## Computed surface energy and mean nearest-neighbour distance of films with (001) faces

Here you will find calculated values of the surface energy and mean nearest-neighbour distance for 11 films with (001) faces. The calculations were done with MEAM in LAMMPS.

```
crystal      crystal structure    film  surface energy (J/m²)  mean nearest-neighbour distance (Å)
Mo(001)                    bcc   4.7 Å                    3.1                                2.738
Rh(001)                    fcc   7.7 Å                    2.9                                2.687
Fe3Ni2(001)               Immm   6.7 Å                    2.2                                2.433
Ni3Pt(001)                C2/c   5.5 Å                    1.9                                2.497
NiPd(001)                 C2/m   8.6 Å                    1.8                                2.571
Y(001)                     fcc  19.9 Å                    1.8                                3.555
NiCu4(001)                C2/m  10.9 Å                    1.4                                2.496
TiN(001)             rock salt  18.8 Å                    1.3                                2.096
Al2Ni(001)                Immm   4.0 Å                    1.1                                2.582
Al(001)                    fcc   6.0 Å                    0.8                                2.860
Li(001)                    fcc  10.8 Å                    0.4                                3.072
```

The mean nearest-neighbour distance does not follow the surface energy in any clear way here. The surface energy ranges from 0.4 J/m² for Li(001) to 3.1 J/m² for Mo(001).